Table of minimum optical phonon frequency, mean nearest-neighbour distance and Young's modulus for 11 crystals of space group P-3m1. The calculations were done in UPET with PET-MAD-S 1.6. The mean atomic mass doesn't depend on the calculations at all. It follows from the formula.

```
crystal    mean atomic mass (u)  min. optical phonon at Γ (cm⁻¹)  mean nearest-neighbour distance (Å)  Young's modulus (GPa)
HfMo3N4                    65.3                              106                               2.1954                 428.00
Zr3CN2                     52.3                              130                               2.2955                 361.95
LiSbTe2                    96.0                               60                               3.0293                  42.88
Ti3CN2                     30.6                              173                               2.1215                 407.58
CdAg2Au                   131.3                               45                               2.9191                  64.05
NaLiTa2O4                  57.0                               56                               2.1530                 257.00
Mg3P2                      27.0                              162                               2.5837                  88.79
In2CuAu                   122.5                               80                               2.6710                  35.08
LiCu3Sn2                   72.5                               43                               2.5185                  51.41
Cs2NaBr3                   88.1                               39                               3.3487                  15.31
Ag2AuSb                   133.6                               17                               2.9029                  26.64
```

There is a general tendency for a larger mean nearest-neighbour distance to come with a lower Young's modulus. Not every pair follows it. For LiSbTe2 the mean nearest-neighbour distance is 3.0293 Å and for Ag2AuSb it is 2.9029 Å, but the Young's modulus of LiSbTe2 (42.88 GPa) is higher than that of Ag2AuSb (26.64 GPa). Mean Young's modulus: 399.18 GPa for the 3 crystals that contain nitrogen, 72.64 GPa for all others. The mean nearest-neighbour distance of HfMo3N4 (2.1954 Å) is almost that of NaLiTa2O4 (2.1530 Å), while the Young's modulus is 428.00 GPa for HfMo3N4 and 257.00 GPa for NaLiTa2O4. The Young's modulus runs from 15.31 GPa for Cs2NaBr3 up to 428.00 GPa for HfMo3N4.